Below are calculated volume per atom and density of states near the Fermi level for 14 crystals of two elements. The calculations used PBE and ran in SIESTA 5.4.2.

| crystal | structure | volume per atom (Å³) | DOS within 0.2 eV of the Fermi level (states/eV per atom) |
|---|---|---|---|
| Ni3Se2 | R32 | 15.641 | 0.48 |
| Mg3In2 | R-3m | 24.302 | 0.47 |
| TaAl | P-3m1 | 17.403 | 0.61 |
| Au5Sb | R32 | 18.974 | 0.32 |
| NbAg | CsCl type | 18.130 | 0.85 |
| Cu3P | P-3m1 | 12.880 | 0.21 |
| Si2C | C2/m | 13.579 | 0.19 |
| AgRu | WC type | 15.913 | 1.19 |
| CaSi2 | R-3m | 22.631 | 0.23 |
| Zr3O | P6_322 | 18.150 | 0.71 |
| AlRu3 | Fm-3m | 14.145 | 0.94 |
| AlCu | R-3m | 13.831 | 0.33 |
| Nb2S5 | I4/mmm | 34.591 | 0.46 |
| YO | zinc blende | 18.476 | 0.78 |

There is no obvious pattern between the density of states near the Fermi level and the volume per atom in these data.